Calculations with GPAW 26.7.0 at the HSE06@PBE level yielded the ionisation energy and band gap reported below for 10 films with (001) faces. Structural relaxation preceded these calculations and was done with LDA.

| crystal | crystal structure | film | ionisation energy (eV) | band gap (eV) |
|---|---|---|---|---|
| PbS(001) | rock salt | 17.5 Å | 4.493 | 1.233 |
| SiGe(001) | Pmma | 22.0 Å, H-capped | 4.791 | 1.234 |
| TaNO(001) | P2_1/c | 7.6 Å | 7.629 | 3.146 |
| AlGaO3(001) | C2/m | 22.0 Å | 8.143 | 3.485 |
| Na4Br2O(001) | I4/mmm | 21.8 Å | 5.417 | 3.762 |
| BaCO3(001) | Pnma | 17.7 Å | 5.494 | 4.943 |
| ZrHfO4(001) | P2_1/c | 10.7 Å | 7.736 | 5.416 |
| SiO2(001) | P4_32_12 | 8.6 Å | 9.271 | 5.656 |
| RbF(001) | rock salt | 8.2 Å | 7.451 | 6.797 |
| NaF(001) | rock salt | 11.3 Å | 8.657 | 7.850 |

In general, a higher ionisation energy goes along with a larger band gap in this set. This trend does not hold for every pair, however. Of AlGaO3(001) and RbF(001), AlGaO3(001) has the higher ionisation energy (8.143 eV against 7.451 eV), yet its band gap (3.485 eV) is smaller than that of RbF(001) (6.797 eV). Another case of this kind is TaNO(001), whose ionisation energy of 7.629 eV exceeds the 5.417 eV of Na4Br2O(001), yet whose band gap of 3.146 eV is smaller than the corresponding 3.762 eV. Of all entries, SiO2(001) shows the highest ionisation energy, 9.271 eV, and PbS(001) the lowest, 4.493 eV.